Below, the maximum atomic spin moment and maximum gap near the Fermi level of 6 cadmium-doped crystals are shown. These values were obtained from HSE06@PBE calculations in GPAW. Before these calculations, the structures had been relaxed with PBE.

```
crystal	crystal structure	defect	max. spin moment of an atom (μB)	max. gap near the Fermi level (eV)
LiHF2	R-3m	Cd-doped, cell of 64 atoms	0.277	6.134
LiF	I4/mmm	Cd-doped, +0.5% biaxial strain in the (001) plane, cell of 32 atoms	0.248	5.544
RbAlF4	P4/mbm	Cd-doped, cell of 24 atoms	0.165	6.872
BaLaGaO4	P2_12_12_1	Cd-doped, cell of 28 atoms	0.159	3.767
NaLi7O4	P-43m	Cd-doped, cell of 48 atoms	0.125	3.807
GaIn3Se2S2	Pm	Cd-doped, cell of 32 atoms	0.085	1.603
```

When the crystals are compared, a larger maximum gap near the Fermi level is usually matched by a larger maximum atomic spin moment. Against this tendency, the maximum atomic spin moment of Cd-doped RbAlF4 (0.165 μB) is smaller than that of Cd-doped LiHF2 (0.277 μB), although Cd-doped RbAlF4 has a larger maximum gap near the Fermi level (6.872 eV against 6.134 eV).

A mean maximum atomic spin moment of 0.230 μB is obtained for the 3 crystals that contain fluorine. The remaining crystals give 0.123 μB. At the top of the range in maximum atomic spin moment stands Cd-doped LiHF2, with 0.277 μB. At the bottom stands Cd-doped GaIn3Se2S2, with 0.085 μB.